Surface energy, band gap, work function and mean nearest-neighbour distance of films with (11-20) faces

The surface energy, band gap, work function and mean nearest-neighbour distance listed here for 12 films with (11-20) faces are calculated values (PBE, VASP).

| crystal | crystal structure | film | surface energy (J/m²) | band gap (eV) | work function (eV) | mean nearest-neighbour distance (Å) |
|---|---|---|---|---|---|---|
| ZnCuSe2(11-20) | R3m | 5.9 Å | 0.412 | 0.000 | 5.62 | 2.371 |
| Pt(11-20) | hcp | 9.7 Å | 1.675 | 0.000 | 5.24 | 2.637 |
| MnCdTe2(11-20) | P-3m1 | 6.4 Å | 0.288 | 0.000 | 4.88 | 2.750 |
| PtTe2(11-20) | CdI2 type | 8.1 Å | 0.682 | 0.000 | 4.80 | 2.636 |
| Cu2Pt(11-20) | P-3m1 | 6.7 Å | 1.732 | 0.000 | 4.71 | 2.520 |
| InNi4Sb(11-20) | P-6m2 | 4.3 Å | 0.954 | 0.000 | 4.45 | 2.530 |
| ZrTe(11-20) | WC type | 3.8 Å | 0.944 | 0.000 | 4.19 | 2.958 |
| TaNbCN(11-20) | P3m1 | 9.0 Å | 2.666 | 0.000 | 4.18 | 2.148 |
| ScGaAu(11-20) | P6_3mc | 4.4 Å | 1.211 | 0.000 | 4.18 | 2.789 |
| HfTaN2(11-20) | P-6m2 | 9.1 Å | 2.309 | 0.000 | 4.10 | 2.141 |
| Hg(11-20) | P6/mmm | 11.2 Å | 0.100 | 0.000 | 4.05 | 3.286 |
| Be(11-20) | hcp | 13.6 Å | 2.118 | 0.000 | 3.88 | 2.175 |

On the whole, the surface energy is lower for crystals whose mean nearest-neighbour distance is larger. An exception: Pt(11-20) has a larger mean nearest-neighbour distance than ZnCuSe2(11-20) (2.637 Å against 2.371 Å), yet its surface energy is higher (1.675 J/m² against 0.412 J/m²).